This table gives the band gap and electron affinity for 7 films that contain phosphorus. The values come from calculations with PBE, done in GPAW with local orbitals.

```
crystal         crystal structure   film  band gap (eV)  electron affinity (eV)
TaPO(010)                  P2_1/c  5.7 Å           0.15                     4.7
Mg2PBr(11-20)                 R3m  8.5 Å           1.17                     4.1
ZnGeAsP(11-20)                R3m  8.0 Å           0.26                     4.6
In2SbP(11-20)                 R3m  8.9 Å           0.92                     3.8
CdSnBiP(11-20)                R3m  4.5 Å           0.82                     3.9
BP(11-20)                    R-3m  6.4 Å           0.42                     4.7
B2PN(11-20)                   R3m  8.7 Å           0.28                     4.4
```

Most crystals with a larger electron affinity have a smaller band gap. The rule is not strict. The tendency fails for BP(11-20) and ZnGeAsP(11-20). Of the two, BP(11-20) has the larger electron affinity, with 4.7 eV against 4.6 eV. But the band gap of BP(11-20) is larger: 0.42 eV against 0.26 eV. Of all crystals in the table, Mg2PBr(11-20) has the largest band gap, at 1.17 eV. The smallest band gap belongs to TaPO(010), at 0.15 eV.